Below are 6 crystals that contain tellurium with their net spin moment per atom and density, all calculated with rev-vdW-DF2 using VASP.

```
crystal,structure,net moment per atom (μB),density (g/cm³)
Re3WTe5Se3,P3m1,0.04,9.4
Cr2TeSe,P4mm,0.16,6.4
V2Ge2Te5,P-3m1,0.46,6.3
VMnTe4,P-6m2,0.52,6.8
Lu2MnGeTe5,P3m1,0.55,7.0
MnFeTe2,P-4m2,0.95,7.1
```

Of these, Re3WTe5Se3 has the highest density (9.4 g/cm³) and V2Ge2Te5 the lowest density (6.3 g/cm³). Sorting by net spin moment per atom does not sort the crystals by density in any clear way.